**The band gap, mean nearest-neighbour distance and formation energy of crystals of two elements**

Listed below are 7 crystals of two elements with their band gap, mean nearest-neighbour distance and formation energy, each worked out in the unnamed plane-wave code with r2SCAN+D3(BJ)-ATM.

```
crystal	structure	band gap (eV)	mean nearest-neighbour distance (Å)	formation energy (eV/atom)
ThCd2	P6/mmm	0.0	3.066	-0.2122
AuSn	NiAs type	0.0	2.830	-0.1409
AuPd	R-3m	0.0	2.822	-0.0756
CeO2	fluorite	2.2	2.350	-3.7415
CuPd	R-3m	0.0	2.619	-0.0739
InAu	NiAs type	0.0	2.819	-0.2711
SnO2	fluorite	0.9	2.190	-1.6445
```

As a rule of thumb, the band gap tends to be smaller where the mean nearest-neighbour distance is larger. There are exceptions. Not all crystals follow this pattern. The mean nearest-neighbour distance is larger for CeO2 (2.350 Å) than for SnO2 (2.190 Å), whereas the band gap of CeO2 (2.2 eV) is larger than that of SnO2 (0.9 eV). No crystal here goes above the mean nearest-neighbour distance of ThCd2, which is 3.066 Å, or below that of SnO2, which is 2.190 Å.